Crystals that contain tellurium: mean nearest-neighbour distance and transverse speed of sound

This table gives calculated mean nearest-neighbour distance and transverse speed of sound for 11 crystals that contain tellurium. All values come from MACE-MPA-0+D3(BJ) calculations that we run in MACE 0.3.16.

| crystal | structure | mean nearest-neighbour distance (Å) | transverse speed of sound (km/s) |
|---|---|---|---|
| ZnHg2Te2S | P3m1 | 2.65 | 1.1 |
| In3Sb3Te5SeS3 | Cm | 2.78 | 1.5 |
| ZnCdHgTe3 | Cm | 2.71 | 1.5 |
| Bi2Sb2Te5S | C2/m | 3.01 | 1.6 |
| MgBeCd2Te4 | Cm | 2.62 | 1.6 |
| Zn2Cd2TeSe2S | P3m1 | 2.51 | 1.8 |
| ZnTe | wurtzite | 2.65 | 1.9 |
| Zn3In3AsP2Te3 | Cm | 2.49 | 2.0 |
| AlGaCu2Te2Se2 | C2 | 2.46 | 2.0 |
| HfTeO4 | Cmmm | 2.11 | 2.8 |
| SiTeO4 | Cmmm | 1.86 | 3.7 |

Crystals with a larger mean nearest-neighbour distance tend to have a lower transverse speed of sound. Compared with ZnHg2Te2S, Bi2Sb2Te5S goes against the trend. It has a larger mean nearest-neighbour distance, 3.01 Å instead of 2.65 Å, and still its transverse speed of sound of 1.6 km/s is higher than the 1.1 km/s of ZnHg2Te2S. The mean transverse speed of sound is 1.5 km/s for the 4 crystals that contain sulfur, compared with 2.2 km/s for the rest of the table. SiTeO4 has the highest transverse speed of sound in the table (3.7 km/s), and ZnHg2Te2S has the lowest transverse speed of sound (1.1 km/s).

The calculations leave open whether each crystal can be made. Some of them are known only on paper.